For 11 crystals that contain tungsten, the densities of states near the Fermi level were calculated with r2SCAN in Quantum ESPRESSO 7.5. The results are given below. All structures had previously been relaxed with PBE. No calculation is needed for the mean atomic mass, which is fixed by the formula.

```
crystal    structure  mean atomic mass (u)  DOS within 0.2 eV of the Fermi level (states/eV per atom)
AgIrW2          Pmm2                   167                                                       0.65
NbW        CsCl type                   138                                                       0.62
Co6WMo         P-6m2                    79                                                       0.62
Ti3WCN3         P3m1                    48                                                       0.62
WC       zinc blende                    98                                                       0.53
WMoSiN          Pmm2                    80                                                       0.41
NbW2Mo          Imm2                   139                                                       0.40
WP           WC type                   107                                                       0.39
HfWN2          P-6m2                    98                                                       0.28
Ta3W3N4         P4mm                   115                                                       0.27
WMoSi4          C2/m                    65                                                       0.08
```

Knowing the mean atomic mass of a crystal here says little about its density of states near the Fermi level. Across the table, AgIrW2 is at the top end of the density of states near the Fermi level range with 0.65 states/eV per atom, and WMoSi4 is at the bottom end with 0.08 states/eV per atom.